Using Quantum ESPRESSO at the PBE level, we computed the density of states near the Fermi level and mean nearest-neighbour distance of 7 films with (11-20) faces that contain rhodium. The table collects these results.

```
crystal       crystal structure                    film  DOS within 0.2 eV of the Fermi level (states/eV per atom)  mean nearest-neighbour distance (Å)
CoRh(11-20)             WC type                   4.0 Å                                                        1.3                               2.4104
CuRh(11-20)             WC type                   5.3 Å                                                        1.3                               2.5502
RhRu(11-20)                R-3m                   6.7 Å                                                        1.6                               2.5719
Rh(11-20)                     –  8 Å, Rh at the surface                                                        1.6                               2.5917
Rh2Mo(11-20)                  –  8 Å, Mo at the surface                                                        1.8                               2.5993
PdRh2(11-20)                  –  8 Å, Pd at the surface                                                        1.9                               2.6744
PtRh(11-20)                R-3m                   6.9 Å                                                        2.0                               2.6438
```

Crystals with a higher density of states near the Fermi level mostly have a larger mean nearest-neighbour distance as well, although this is a tendency rather than a strict rule. PtRh(11-20) and PdRh2(11-20) go against this. The density of states near the Fermi level is higher for PtRh(11-20) (2.0 states/eV per atom) than for PdRh2(11-20) (1.9 states/eV per atom), whereas the mean nearest-neighbour distance of PtRh(11-20), 2.6438 Å, is smaller than that of PdRh2(11-20), 2.6744 Å.